### Table of work function and density of states near the Fermi level for films with (10-10) faces

Listed below are 6 films with (10-10) faces with their work function and density of states near the Fermi level, as obtained from PBEsol calculations in SIESTA. The crystal structures used here had been relaxed beforehand with LDA.

| crystal | crystal structure | film | work function (eV) | DOS within 0.2 eV of the Fermi level (states/eV per atom) |
|---|---|---|---|---|
| NiPt(10-10) | R-3m | 4.6 Å | 5.29 | 1.75 |
| NiCu(10-10) | R-3m | 5.6 Å | 4.83 | 1.32 |
| MoP(10-10) | NiAs type | 8.3 Å | 4.80 | 0.64 |
| ScRuGe(10-10) | P-62m | 17.8 Å | 3.63 | 0.49 |
| NbSiC2(10-10) | P6_3mc | 5.5 Å | 3.55 | 0.47 |
| Pd2Si(10-10) | P-62m | 22.2 Å | 4.70 | 0.21 |

Of all entries, NiPt(10-10) has the largest work function, at 5.29 eV, and NbSiC2(10-10) the smallest, at 3.55 eV. In general, a larger work function goes with a higher density of states near the Fermi level in this table, although the relation does not hold for every pair. One deviation is found for Pd2Si(10-10) and ScRuGe(10-10). The work function is 4.70 eV for Pd2Si(10-10) and 3.63 eV for ScRuGe(10-10), while the density of states near the Fermi level is 0.21 states/eV per atom and 0.49 states/eV per atom, so the density of states near the Fermi level of Pd2Si(10-10) is lower despite its larger work function.